Calculated minimum direct gap and electron affinity of films with (110) faces that contain chlorine

Here we summarize PBE calculations in CP2K of the minimum direct gap and electron affinity for 12 films with (110) faces that contain chlorine.

| crystal | crystal structure | film | minimum direct gap (eV) | electron affinity (eV) |
|---|---|---|---|---|
| CuCl(110) | zinc blende | 9.6 Å | 1.03 | 4.1 |
| KCl(110) | rock salt | 6.8 Å | 4.01 | 1.6 |
| CsTlBrCl(110) | P4mm | 13.7 Å | 3.31 | 1.9 |
| AgCl(110) | rock salt | 11.9 Å | 1.06 | 4.7 |
| LiCl(110) | – | 7 Å, Li at the surface | 5.18 | 1.7 |
| LiCuCl2(110) | – | 7 Å, Cu at the surface | 1.23 | 4.1 |
| Cs2PtBr4Cl2(110) | – | 8 Å, Cl at the surface | 1.68 | 4.7 |
| Cs2PbCl6(110) | Fm-3m | 7.7 Å | 1.44 | 5.8 |
| NaLiCl2(110) | – | 7 Å, Na at the surface | 4.51 | 1.5 |
| RbKCl2(110) | P4/mmm | 13.1 Å | 4.76 | 1.3 |
| SrCa2Cl2F4(110) | – | 10 Å, Cl at the surface | 5.48 | 3.2 |
| LiAgCl2(110) | – | 7 Å, Ag at the surface | 2.36 | 4.0 |

In this table, Cs2PbCl6(110) has the largest electron affinity, at 5.8 eV, and RbKCl2(110) the smallest, at 1.3 eV. Crystals with a larger electron affinity mostly have a smaller minimum direct gap, though the trend is not strict.

The trend does not hold for Cs2PbCl6(110) and CuCl(110). With 5.8 eV against 4.1 eV, Cs2PbCl6(110) has the larger electron affinity, and still its minimum direct gap, at 1.44 eV, is larger than that of CuCl(110), at 1.03 eV. A second exception is SrCa2Cl2F4(110) against KCl(110): SrCa2Cl2F4(110) has the larger electron affinity (3.2 eV against 1.6 eV), yet its minimum direct gap of 5.48 eV is larger than the 4.01 eV of KCl(110).